All entries in the table come from revPBE calculations in SIESTA 5.4.2 and give the density of states near the Fermi level and work function of 13 films that contain copper. The structures had been relaxed with PBEsol before these calculations.

```
crystal         crystal structure                     film  DOS within 0.2 eV of the Fermi level (states/eV per atom)  work function (eV)
NiCu(100)                    C2/m                    8.1 Å                                                       1.15                 4.9
CoCuPt2(110)                 Pmmm                    4.3 Å                                                       1.06                 5.0
CoCu3Ag(010)                 Imm2                    3.6 Å                                                       0.91                 4.3
CoCu2(110)                 I4/mmm                    8.7 Å                                                       0.83                 4.2
AlCu(10-10)                  R-3m                    4.8 Å                                                       0.46                 4.1
Cu2NCl(100)                    C2                    7.1 Å                                                       0.46                 5.3
In4CuAg(100)                 I422                    6.8 Å                                                       0.38                 3.8
Al4CuRh(100)                 I422                    9.0 Å                                                       0.38                 4.1
Ca2CuO3(010)                 Immm                    5.7 Å                                                       0.36                 3.2
HfCuGe(001)                I4/mmm                    6.7 Å                                                       0.35                 3.2
MgCu3(11-20)                 R-3m                    8.1 Å                                                       0.34                 3.2
Al2CuIr(10-10)             P6_3mc                   10.8 Å                                                       0.34                 3.7
Ni2CuSi3(111)                   –  12 Å, Cu at the surface                                                       0.32                 3.7
```

Ni2CuSi3(111) sits at the bottom of the density of states near the Fermi level range with 0.32 states/eV per atom, and NiCu(100) at the top with 1.15 states/eV per atom. Crystals with a higher density of states near the Fermi level tend to have a larger work function as well. CoCu3Ag(010) runs against this trend: its density of states near the Fermi level is higher than that of Cu2NCl(100) (0.91 states/eV per atom against 0.46 states/eV per atom), yet its work function is smaller (4.3 eV against 5.3 eV). The mean density of states near the Fermi level is 0.93 states/eV per atom among the 3 crystals that contain cobalt and 0.45 states/eV per atom among the rest.